# Crystals of space group I4_1/amd: band gaps

The table below gives calculated band gaps for 7 crystals of space group I4_1/amd, obtained with r2SCAN as implemented in VASP 6.6.1. The calculations use structures previously relaxed with a different method, PBE. Unlike the other columns, the mean atomic mass comes straight from the composition and involves no calculation of the crystal.

```
crystal  band gap (eV)  mean atomic mass (u)
LaAsO4           4.427                  46.3
YAsO4            4.319                  38.0
ScAsO4           4.136                  30.6
ZrHfO4           3.991                  55.6
TlReS4           0.955                  86.5
NbW              0.000                 138.4
WB               0.000                  97.3
```

The series ScAsO4 4.136 eV, YAsO4 4.319 eV, LaAsO4 4.427 eV replaces one element by the next member of its group each time, and the band gap increases throughout. Sorting the table by mean atomic mass shows that the band gap is mostly smaller where the mean atomic mass is higher, though not in every case. One counter-example is LaAsO4, whose mean atomic mass of 46.3 u is higher than the 30.6 u of ScAsO4. Even so, its band gap is larger, at 4.427 eV compared with 4.136 eV. The mean band gap is 4.218 eV for the 4 crystals that contain oxygen and 0.318 eV for those that do not.